## Calculated surface energy and mean nearest-neighbour distance of films that contain sodium

Listed below are the surface energy and mean nearest-neighbour distance of 13 films that contain sodium. All values were obtained from PET-MAD-S 1.6 calculations in UPET.

<table>
<tr><th>crystal</th><th>crystal structure</th><th>film</th><th>surface energy (J/m²)</th><th>mean nearest-neighbour distance (Å)</th></tr>
<tr><td>RbNaF2(110)</td><td>P4/mmm</td><td>5.3 Å</td><td>0.102</td><td>2.4112</td></tr>
<tr><td>NaAsF6(001)</td><td>Fm-3m</td><td>8.1 Å</td><td>0.145</td><td>1.7971</td></tr>
<tr><td>Na2Se3(110)</td><td>Cmc2_1</td><td>11.6 Å</td><td>0.183</td><td>2.6268</td></tr>
<tr><td>NaCl(001)</td><td>rock salt</td><td>14.0 Å</td><td>0.200</td><td>2.7782</td></tr>
<tr><td>Na2PS3(110)</td><td>C2/m</td><td>16.7 Å</td><td>0.210</td><td>2.2937</td></tr>
<tr><td>Na3Ag2Cl5(11-20)</td><td>R-3m</td><td>4.0 Å</td><td>0.248</td><td>2.6255</td></tr>
<tr><td>Na3YCl6(11-20)</td><td>R-3</td><td>3.5 Å</td><td>0.250</td><td>2.6382</td></tr>
<tr><td>NaLiAl2S4(11-20)</td><td>P3m1</td><td>5.8 Å</td><td>0.255</td><td>2.2817</td></tr>
<tr><td>Na3I2Cl(11-20)</td><td>P-3m1</td><td>6.6 Å</td><td>0.259</td><td>2.9348</td></tr>
<tr><td>Na2CdCl4(010)</td><td>Pbam</td><td>17.7 Å</td><td>0.270</td><td>2.6546</td></tr>
<tr><td>Na3Cu2F5(110)</td><td>I4/mmm</td><td>7.1 Å</td><td>0.319</td><td>2.1002</td></tr>
<tr><td>Na2MgCl4(100)</td><td>Pbam</td><td>10.3 Å</td><td>0.396</td><td>2.5467</td></tr>
<tr><td>NaBiSeS(11-20)</td><td>R3m</td><td>8.2 Å</td><td>0.400</td><td>2.6599</td></tr>
</table>

No clear relation between the mean nearest-neighbour distance and the surface energy is apparent in this table. The surface energy ranges from 0.102 J/m² for RbNaF2(110) to 0.400 J/m² for NaBiSeS(11-20).